## Calculated values: densities of crystals of space group Pmma that contain molybdenum

For 8 crystals of space group Pmma that contain molybdenum, the densities were computed with PET-OMAD-S using UPET, and the results are given in the table. No calculation is involved in the mean atomic mass, which is obtained from the formula of each crystal.

| crystal | density (g/cm³) | mean atomic mass (u) |
|---|---|---|
| IrMo | 16.5 | 144.09 |
| PtMo | 16.3 | 145.52 |
| WMo3 | 12.7 | 117.92 |
| TaMoN2 | 12.5 | 76.23 |
| AgMo | 10.7 | 101.91 |
| Ti2TaVMo2 | 9.0 | 86.59 |
| NbMoN2 | 8.8 | 54.22 |
| WMoO6 | 5.6 | 46.97 |

The highest density belongs to IrMo (16.5 g/cm³), the lowest to WMoO6 (5.6 g/cm³). There is a general tendency for the density to be higher when the mean atomic mass is higher. Against this tendency, the density of PtMo is lower than that of IrMo, 16.3 g/cm³ as opposed to 16.5 g/cm³, even though PtMo has the higher mean atomic mass of the two (145.52 u as opposed to 144.09 u). For any crystal, dividing the mean atomic mass in u by the volume per atom in Å³ and multiplying by 1.6605 yields the density in g/cm³.